### Computed static permittivity and longitudinal speed of sound, crystals of space group R-3

The unnamed code was used with PBEsol to calculate the static permittivity and longitudinal speed of sound of the 14 crystals of space group R-3 tabulated below.

```
crystal,static relative permittivity,longitudinal speed of sound (km/s)
La2CdSiO6,26.77,5.58
MgHfSe3,26.05,4.04
Ca2ScBiO6,25.95,6.29
ZrZnO3,22.84,6.08
TeSO6,22.61,7.63
AlGaS3,19.51,6.46
MgTiO3,19.00,8.63
Y2CdSiO6,17.42,5.93
In2CdSiO6,15.37,6.08
Lu2CdSiO6,15.11,5.06
MgHfO3,14.58,5.95
CaPbO3,13.16,5.05
Al2O3,9.50,9.94
RbPF6,5.64,2.61
```

Sorting by longitudinal speed of sound does not bring the values of static permittivity into any recognisable order. Across the set, longitudinal speed of sound ranges from 2.61 km/s for RbPF6 to 9.94 km/s for Al2O3.